### Mean nearest-neighbour distance, elastic constant C44 and Debye temperature across a set of crystals of two elements

We have now calculated the mean nearest-neighbour distance, elastic constant C44 and Debye temperature for 11 crystals of two elements, using r2SCAN in VASP, and the results are collected in the table.

| crystal | structure | mean nearest-neighbour distance (Å) | C44 (GPa) | elastic Debye temperature (K) |
|---|---|---|---|---|
| CsAu | CsCl type | 3.7073 | 9.5 | 104.42 |
| HgTe | P3_121 | 2.7163 | 14.9 | 111.79 |
| Ba2Si | antifluorite | 3.4783 | 8.0 | 166.07 |
| LuAg | CsCl type | 3.0561 | 41.9 | 210.37 |
| CdPd | WC type | 2.8135 | 48.3 | 227.15 |
| Ta2Co | I4/mcm | 2.5600 | 80.7 | 310.44 |
| CdO | rock salt | 2.3622 | 51.1 | 358.53 |
| Mg3Ni | Cu3Au type | 2.9036 | 60.0 | 407.66 |
| Si7Sn | I-42m | 2.3829 | 72.8 | 529.93 |
| ScN | rock salt | 2.2550 | 177.7 | 912.20 |
| KB6 | Pm-3m | 1.8790 | 87.0 | 1038.67 |

As a rough rule here, the higher the Debye temperature, the higher the elastic constant C44. The trend does not hold for Mg3Ni compared with Ta2Co. With 407.66 K against 310.44 K, Mg3Ni has the higher Debye temperature, but its elastic constant C44 of 60.0 GPa is lower than that of Ta2Co, which is 80.7 GPa. Of the crystals in the table, KB6 has the highest Debye temperature, at 1038.67 K, and CsAu the lowest, at 104.42 K.